Listed below are the calculated density of states near the Fermi level and volume per atom of 8 crystals of space group I4/mmm. The calculations were done with PBE+D4 in CP2K 2026.2.

| crystal | DOS within 0.2 eV of the Fermi level (states/eV per atom) | volume per atom (Å³) |
|---|---|---|
| In2Cd | 0.43 | 25.342 |
| CdHg2 | 0.31 | 23.300 |
| ZnHg3 | 0.32 | 21.989 |
| Bi2TeO2 | 0.06 | 20.500 |
| Sr2CuBr2O2 | 0.13 | 19.718 |
| CdAg2 | 0.27 | 18.024 |
| Al4Ag | 0.32 | 16.017 |
| Al4Cu | 0.33 | 14.684 |

No clear trend links the density of states near the Fermi level to the volume per atom in this table. Among the crystals in the table, In2Cd has the largest volume per atom (25.342 Å³) and Al4Cu has the smallest volume per atom (14.684 Å³). The 3 crystals that contain cadmium have a mean volume per atom of 22.222 Å³, compared with 18.582 Å³ for the remaining crystals.